### Films that contain silicon, with calculated surface energy and mean nearest-neighbour distance

Calculations with PBEsol in VASP gave the surface energy and mean nearest-neighbour distance of the 12 films that contain silicon listed here.

| crystal | crystal structure | film | surface energy (J/m²) | mean nearest-neighbour distance (Å) |
|---|---|---|---|---|
| SiO2(001) | P4_12_12 | 5.3 Å | 2.061 | 1.5723 |
| SiC(010) | Cm | 4.4 Å | 1.193 | 1.7618 |
| NbSi3C4(11-20) | P3m1 | 7.8 Å | 2.321 | 1.8627 |
| CoRuSi2(110) | P4/mmm | 8.1 Å | 1.393 | 2.3564 |
| TiIrSi(010) | Pnma | 5.8 Å | 2.723 | 2.4559 |
| WMo2Si6(001) | C222 | 13.2 Å | 2.210 | 2.5063 |
| HfSi(100) | Pnma | 10.2 Å | 2.708 | 2.5381 |
| CaSi2(11-20) | R-3m | 5.8 Å | 0.895 | 2.5486 |
| ZrTiSi2Ge2(100) | C2 | 8.7 Å | 1.652 | 2.5581 |
| NbSi2(0001) | P6_422 | 13.1 Å | 2.523 | 2.5655 |
| ZrSiSe(001) | P4/nmm | 16.7 Å | 0.286 | 2.6891 |
| CeSi(010) | Pnma | 5.8 Å | 1.225 | 2.6987 |

No clear relation between the surface energy and the mean nearest-neighbour distance appeared in this table.